# Elemental crystals: density and volume per atom

With r2SCAN in VASP, we calculate the density and volume per atom of 16 elemental crystals and list them below.

```
crystal  structure  density (g/cm³)  volume per atom (Å³)
Lu             hcp             10.0                 29.03
Ga             hcp              6.4                 18.02
Ni             fcc              9.2                 10.54
Ta          P3_121             16.2                 18.60
Pd           Pm-3m             10.3                 17.12
Cl            Cmce              2.1                 27.76
Ir          P6/mmm             20.4                 15.67
Na           Pm-3n              1.0                 37.16
Cr            R-3m              7.7                 11.23
Ga         diamond              4.8                 23.96
Sr           Pm-3n              2.6                 56.93
K             R-3m              0.8                 80.09
Zr           Pm-3n              6.5                 23.19
Al         diamond              1.6                 27.28
Cl          I4/mmm              2.5                 23.36
I           I4/mmm              5.2                 40.36
```

- Where the volume per atom is larger, the density tends to be lower.
- The tendency fails for Lu against Ga (hcp): the volume per atom of Lu is larger (29.03 Å³ versus 18.02 Å³), and still its density is higher (10.0 g/cm³ versus 6.4 g/cm³).
- The mean atomic mass explains the result. For Lu it is 175.0 u, for Ga (hcp) only 69.7 u. Since density is this mass divided by the volume per atom, Lu ends up denser even though each of its atoms occupies more space.
- The volume per atom is largest for K and smallest for Ni: 80.09 Å³ against 10.54 Å³.